## Computed volume per atom, formation energy and density of crystals that contain sulfur

For 10 crystals that contain sulfur, the table gives volume per atom, formation energy and density. The values come from r2SCAN+D3(BJ)-ATM calculations run in the unnamed code.

| crystal | volume per atom (Å³) | formation energy (eV/atom) | density (g/cm³) |
|---|---|---|---|
| Bi3Te2S (P-3m1) | 32.48 | -0.2459 | 7.8 |
| Hg4Te3S (Pmm2) | 32.46 | -0.1839 | 7.8 |
| InS (Pnnm) | 24.02 | -0.7645 | 5.1 |
| Ga4Se3S (Cm) | 23.98 | -0.7143 | 4.7 |
| TiSnSe2S2 (Pm) | 23.22 | -0.9080 | 4.6 |
| Ga2CuPSeS (C222_1) | 19.96 | -0.6049 | 4.8 |
| ReW3Se3S5 (P3m1) | 19.19 | -0.7039 | 8.2 |
| NbReMoS6 (Cm) | 18.37 | -1.0697 | 5.7 |
| AlGaCu2S4 (I-42m) | 18.23 | -0.8846 | 4.0 |
| VWS4 (C2/m) | 17.72 | -1.0258 | 5.7 |

As a rule, the entries with a higher formation energy are also those with a larger volume per atom. Ga2CuPSeS and InS go against this: Ga2CuPSeS has the higher formation energy of the two (-0.6049 eV/atom against -0.7645 eV/atom), yet its volume per atom is smaller, 19.96 Å³ against 24.02 Å³. The tendency also fails for ReW3Se3S5 and TiSnSe2S2. Although ReW3Se3S5 has the higher formation energy of the two (-0.7039 eV/atom versus -0.9080 eV/atom), its volume per atom is smaller: 19.19 Å³ against 23.22 Å³. Of all entries, Bi3Te2S has the largest volume per atom (32.48 Å³) and VWS4 the smallest (17.72 Å³).